Table 1 lists the change in volume per atom and density of states near the Fermi level of 10 point defects in crystals that contain niobium, calculated at the LDA level with VASP.

```
crystal    crystal structure                      defect  change in volume (%)  DOS within 0.4 eV of the Fermi level (states/eV per atom)
TiTa2NbC4               Cmmm                    12.5% Ge                  7.48                                                       0.33
TaNbN2                  Pmm2   P-doped, cell of 32 atoms                  3.04                                                       0.11
TiNbSi4                 F222                      25% Zn                  2.64                                                       0.55
Ti2Nb3N5               P-6m2                      25% Hf                  1.97                                                       0.43
Nb5MoN6                P-6m2                       5% Bi                  1.90                                                       0.30
NbSi7C8                 P3m1                    4.76% Ga                  0.80                                                       0.13
Nb4AlRuC2              P-3m1                     8.33% B                  0.27                                                       0.49
Nb3B2                 P4/mbm   O-doped, cell of 30 atoms                  0.27                                                       0.33
TaNbVN3                 P3m1  Na-doped, cell of 24 atoms                 -0.22                                                       0.35
TiNbCN                  P3m1   V-doped, cell of 36 atoms                 -0.56                                                       0.34
```

No clear relation between density of states near the Fermi level and change in volume per atom is apparent in this table.